## Computed band gaps across crystals that contain arsenic

For 15 crystals that contain arsenic we calculated the band gaps with SCAN in VASP, and the results are in the table below. We relaxed the structures with r2SCAN first and then ran the calculations on them. The mean atomic mass in the table comes straight from the formula, not from the calculations.

```
crystal	mean atomic mass (u)	band gap (eV)
Hg2GeSnAs2P2 (C2)	100.5	0.00
GaInSbAs (Pm)	95.3	0.00
TaAsO (P2_1/c)	90.6	0.00
AlIn2SbAs2 (Imm2)	88.0	0.18
AlIn5As6 (P3m1)	87.6	0.16
MoAs (WC type)	85.4	0.00
CaPd2As2 (I4/mmm)	80.6	0.00
Ga6SbAs3P2 (Cm)	68.9	0.37
Zn2Ge2As3P (C2)	66.5	0.75
ZrCuSiAs (P4/nmm)	64.4	0.00
CoNiAsP (Pmm2)	55.9	0.00
Rb2KAsCl5F (I4mm)	48.1	3.77
K4ZnAsP (R3m)	46.8	1.18
As3N5 (Imm2)	36.9	1.43
Al5AsP4 (Imm2)	33.4	1.75
```

On the whole, the mean atomic mass and the band gap move in opposite directions: a higher mean atomic mass tends to come with a smaller band gap. The trend breaks for AlIn2SbAs2 and ZrCuSiAs. AlIn2SbAs2 has a mean atomic mass of 88.0 u and ZrCuSiAs one of 64.4 u, yet the band gap is 0.18 eV for AlIn2SbAs2 and 0.00 eV for ZrCuSiAs, so larger for AlIn2SbAs2. AlIn5As6 and CoNiAsP are a further case. With a mean atomic mass of 87.6 u against 55.9 u, AlIn5As6 has the higher mean atomic mass, and still its band gap is larger: 0.16 eV for AlIn5As6, 0.00 eV for CoNiAsP.